### Results for crystals of space group R-3m (isotopically pure lattice thermal conductivities at 300 K)

I calculated the isotopically pure lattice thermal conductivities at 300 K of 9 crystals of space group R-3m with PBEsol, using GPAW 26.7.0, and the values are collected in the table below. The mean atomic mass is not something I calculated. It follows directly from the formula.

| crystal | mean atomic mass (u) | lattice thermal conductivity at 300 K, single isotopes (W/(m K)) |
|---|---|---|
| B6O | 11.6 | 273.0 |
| AlCuO2 | 30.6 | 60.9 |
| NaInO2 | 42.5 | 9.9 |
| CsScSe2 | 84.0 | 2.6 |
| CsYSe2 | 94.9 | 2.5 |
| RbLuTe2 | 128.9 | 2.2 |
| Ba2PCl | 85.3 | 2.0 |
| Ba2PBr | 96.4 | 2.0 |
| Ba2PI | 108.1 | 1.6 |

As far as I can see, isotopically pure lattice thermal conductivity at 300 K tends to drop as mean atomic mass rises in this set. An exception I noticed is RbLuTe2: its mean atomic mass of 128.9 u is above the 85.3 u of Ba2PCl, but its isotopically pure lattice thermal conductivity at 300 K, 2.2 W/(m K), is higher than the 2.0 W/(m K) I get for Ba2PCl. Of all the crystals here, B6O has the highest isotopically pure lattice thermal conductivity at 300 K, 273.0 W/(m K), and Ba2PI the lowest isotopically pure lattice thermal conductivity at 300 K, 1.6 W/(m K).